# Computed layer spacing and mean nearest-neighbour distance of sheets that contain gallium

For 9 sheets that contain gallium, the layer spacing and mean nearest-neighbour distance listed in the table are results of calculations carried out with SevenNet at the SevenNet-l3i5+D3(BJ) level.

| crystal | form | layer spacing (Å) | mean nearest-neighbour distance (Å) |
|---|---|---|---|
| GaInTe2 | parallel, Te over Te | 9.47 | 2.70 |
| GaIn5Se6 | 2 layers | 8.37 | 2.61 |
| GaIn2Se2S | 2 layers | 8.29 | 2.52 |
| GaSe | 4 layers | 7.98 | 2.46 |
| Ga4Se3S | 2 layers | 7.92 | 2.42 |
| Ga2SeS | 3 layers | 7.83 | 2.41 |
| Ga3SeS2 | 2 layers | 7.81 | 2.36 |
| GaBiCS | 2 layers | 7.70 | 2.18 |
| GaS | 3 layers | 7.66 | 2.34 |

Of the crystals in the table, GaInTe2 has the largest mean nearest-neighbour distance, at 2.70 Å, while GaBiCS has the smallest, at 2.18 Å. In most of these crystals a larger mean nearest-neighbour distance is matched by a larger layer spacing, although this holds as a tendency rather than a rule. One pair that goes against it is GaS and GaBiCS. Although GaS has the larger mean nearest-neighbour distance, 2.34 Å compared with 2.18 Å, its layer spacing of 7.66 Å is smaller than the 7.70 Å of GaBiCS.